### Minimum direct gaps in crystals of space group P4/mmm

Calculated with HSE06@PBE in GPAW 26.7.0: minimum direct gaps of 10 crystals of space group P4/mmm. The crystal structures were relaxed beforehand with PBEsol. Unlike the other columns, the mean atomic mass needs no calculation. The formula fixes it.

```
crystal     mean atomic mass (u)  minimum direct gap (eV)
Na2HF                         16                    6.224
K2LiInCl6                     41                    2.946
Mg3HfSn2O9                    42                    2.679
K2PdCl4                       47                    3.189
CsNaF2                        48                    6.114
Rb2LiInCl6                    51                    2.715
Cs2LiInCl6                    60                    2.545
Cs2TaNbO6                     64                    3.115
BaLi4Se2I2                    64                    2.306
AlPb2SbO6                     66                    2.227
```

Na2HF has the largest minimum direct gap in the table, 6.224 eV. AlPb2SbO6 has the smallest, 2.227 eV. As a rule, where the minimum direct gap is larger, the mean atomic mass is lower.

The tendency does not always hold. For CsNaF2, the minimum direct gap is larger than for K2LiInCl6 (6.114 eV against 2.946 eV), and still its mean atomic mass is higher (48 u against 41 u). Averaged over the 4 crystals that contain lithium, the minimum direct gap comes to 2.628 eV. Over the others it comes to 3.925 eV.